**Films that contain arsenic: ionisation energy, minimum direct gap and electron affinity**

The table lists the ionisation energy, minimum direct gap and electron affinity of 7 films that contain arsenic, all calculated with LDA in CP2K. All structures had been relaxed with PBEsol before the properties were calculated with a different method.

| crystal | crystal structure | film | ionisation energy (eV) | minimum direct gap (eV) | electron affinity (eV) |
|---|---|---|---|---|---|
| GaInAsN(11-20) | P3m1 | 3.8 Å | 5.5 | 1.793 | 3.769 |
| AlGa3As2P2(11-20) | R3m | 7.9 Å | 5.3 | 1.482 | 4.292 |
| AlInSbAs(11-20) | R3m | 3.9 Å | 5.0 | 1.167 | 4.086 |
| ScAlIn2As4(11-20) | P3m1 | 6.3 Å | 5.1 | 0.918 | 4.192 |
| Ga2InAsP2(010) | Imm2 | 12.0 Å | 5.1 | 0.896 | 4.595 |
| Ga4InAs2P3(010) | Cm | 5.9 Å | 5.3 | 0.729 | 5.021 |
| Al5As4P(100) | I-4 | 13.4 Å | 4.9 | 0.564 | 4.477 |

Of the crystals in the table, Ga4InAs2P3(010) has the largest electron affinity, at 5.021 eV, while GaInAsN(11-20) has the smallest, at 3.769 eV. Crystals with a larger electron affinity tend to have a smaller minimum direct gap. Not every pair fits, however. Compared with AlInSbAs(11-20), AlGa3As2P2(11-20) has the larger electron affinity, 4.292 eV against 4.086 eV, and still its minimum direct gap of 1.482 eV is larger than the 1.167 eV of AlInSbAs(11-20). The mean electron affinity is 4.596 eV for the 4 crystals that contain phosphorus and 4.016 eV for those that do not.